## Calculated formation energy and maximum atomic spin moment of crystals that contain ruthenium

For 17 crystals that contain ruthenium we calculated the formation energy and maximum atomic spin moment with PBE in Quantum ESPRESSO. The values are set out in the following table. Mean atomic masses are taken from the formulae rather than from the calculations.

| crystal | structure | formation energy (eV/atom) | max. spin moment of an atom (μB) | mean atomic mass (u) |
|---|---|---|---|---|
| Ba2VRuO6 | P4/mmm | -2.21 | 0.750 | 52.3 |
| ZrRuSn2O6 | R3m | -1.63 | 1.058 | 52.6 |
| SrRu2PbO6 | I-42m | -1.36 | 0.978 | 59.3 |
| KRuO4 | I4_1/a | -1.17 | 0.366 | 34.0 |
| K4IrRuO6 | C2 | -1.10 | 0.744 | 45.5 |
| MnRuP2 | Pmc2_1 | -0.60 | 0.285 | 54.5 |
| CoNiRu2Si4 | Pm | -0.53 | 0.338 | 54.0 |
| Al7Co2Cu3Ru2 | P4mm | -0.44 | 0.263 | 50.0 |
| VNi2RuSi8 | P4/mmm | -0.24 | 1.107 | 41.2 |
| ZrRu2N3 | I4/mmm | -0.10 | 0.460 | 55.9 |
| Co6RuW | P-6m2 | 0.06 | 0.839 | 79.8 |
| Co7Ru | Cmm2 | 0.08 | 1.771 | 64.2 |
| Fe4PdRu | Cmme | 0.09 | 2.788 | 71.8 |
| Fe4PdRu | Cmmm | 0.10 | 2.776 | 71.8 |
| CoNi2Ru | F-43m | 0.23 | 1.981 | 69.3 |
| FeRu | Cmmm | 0.25 | 2.766 | 78.5 |
| NiCu2Ru | P4/mmm | 0.29 | 0.768 | 71.7 |

At the top of the range for formation energy is NiCu2Ru, with 0.29 eV/atom. At the bottom is Ba2VRuO6, with -2.21 eV/atom. Crystals whose formation energy is higher mostly show a higher mean atomic mass as well. Compare VNi2RuSi8 with SrRu2PbO6: formation energy -0.24 eV/atom against -1.36 eV/atom, mean atomic mass 41.2 u against 59.3 u. Here the higher formation energy comes with a lower mean atomic mass, contrary to the tendency. The 5 crystals that contain oxygen have a mean formation energy of -1.49 eV/atom, against -0.07 eV/atom for the remainder.